**Calculated elastic constant C12 and maximum zone-centre phonon frequency without LO shift of crystals that contain oxygen**

For 18 crystals that contain oxygen we list here the elastic constant C12 and maximum zone-centre phonon frequency without LO shift, which were obtained from calculations with PBEsol, carried out in the unnamed plane-wave code.

```
crystal             C12 (GPa)  max. phonon at Γ, no LO shift (cm⁻¹)
Sc2AlGaO6 (R3)          161.2                                 664.1
MoSnO4 (I4_1md)          28.4                                 692.6
La2InFeO6 (R-3)         404.7                                 632.4
Ba2ZrNbO6 (P4/mmm)       88.4                                 657.2
AlPO4 (I-4)             -26.6                                1089.3
MgHfO3 (R3c)            122.9                                 749.2
Hf2CO (R-3m)            148.2                                 674.8
SrHfTi2O6 (P4/mmm)      115.7                                 846.7
ZrTiPb2O6 (P4mm)         81.2                                 786.3
Hf2SnPbO6 (P4/mmm)       91.3                                 773.4
Ba2CaTi3O9 (P-3m1)      107.7                                 787.7
CaZnO2 (R3m)             80.5                                 535.2
GaBiTeO6 (P312)         124.8                                 675.7
Hf2CO (P-3m1)           114.4                                 642.0
CdSnO3 (R32)            150.2                                 613.9
Mg2Sc6O (Fm-3m)          47.5                                 380.4
Ti2GeSnO6 (P4/mmm)      131.4                                 765.8
La2TiRuO6 (P4/mmm)      115.8                                 780.1
```

The maximum zone-centre phonon frequencies without LO shift range from 380.4 cm⁻¹ for Mg2Sc6O up to 1089.3 cm⁻¹ for AlPO4. In this table the elastic constant C12 does not follow the maximum zone-centre phonon frequency without LO shift in any evident manner.